**Table of degree of spin polarisation near the Fermi level, volume per atom and maximum atomic spin moment: crystals that contain iron**

This table holds degree of spin polarisation near the Fermi level, volume per atom and maximum atomic spin moment of 12 crystals that contain iron, all worked out by calculation in VASP with PBEsol.

<table>
<tr><th>crystal</th><th>structure</th><th>degree of spin polarisation (%)</th><th>volume per atom (Å³)</th><th>max. spin moment of an atom (μB)</th></tr>
<tr><td>Sr2HfFeO6</td><td>Fm-3m</td><td>100.00</td><td>11.9</td><td>1.655</td></tr>
<tr><td>Fe2CoPd3</td><td>Amm2</td><td>72.16</td><td>13.1</td><td>2.846</td></tr>
<tr><td>LiFeS2</td><td>I4_1/amd</td><td>66.12</td><td>14.3</td><td>2.295</td></tr>
<tr><td>Fe2Pd</td><td>I4/mmm</td><td>59.73</td><td>12.6</td><td>2.717</td></tr>
<tr><td>NdFeO3</td><td>cubic perovskite</td><td>58.20</td><td>10.7</td><td>3.009</td></tr>
<tr><td>InFe3C</td><td>Pm-3m</td><td>56.04</td><td>11.1</td><td>1.151</td></tr>
<tr><td>Fe3NiB4</td><td>Imm2</td><td>54.71</td><td>7.8</td><td>1.347</td></tr>
<tr><td>Fe5Co2PdPt2</td><td>P4/mmm</td><td>52.81</td><td>12.4</td><td>2.876</td></tr>
<tr><td>GaFe2Ir</td><td>Heusler</td><td>49.56</td><td>12.6</td><td>2.205</td></tr>
<tr><td>Mn2FeNi4Pt</td><td>Pmm2</td><td>20.87</td><td>11.4</td><td>3.118</td></tr>
<tr><td>V2FeSi</td><td>Heusler</td><td>7.78</td><td>12.2</td><td>1.932</td></tr>
<tr><td>LaFe3O6</td><td>P3m1</td><td>0.77</td><td>12.2</td><td>3.963</td></tr>
</table>

The degree of spin polarisation near the Fermi level and the volume per atom appear unrelated across this table. At the top of the range in volume per atom stands LiFeS2, with 14.3 Å³. At the bottom stands Fe3NiB4, with 7.8 Å³.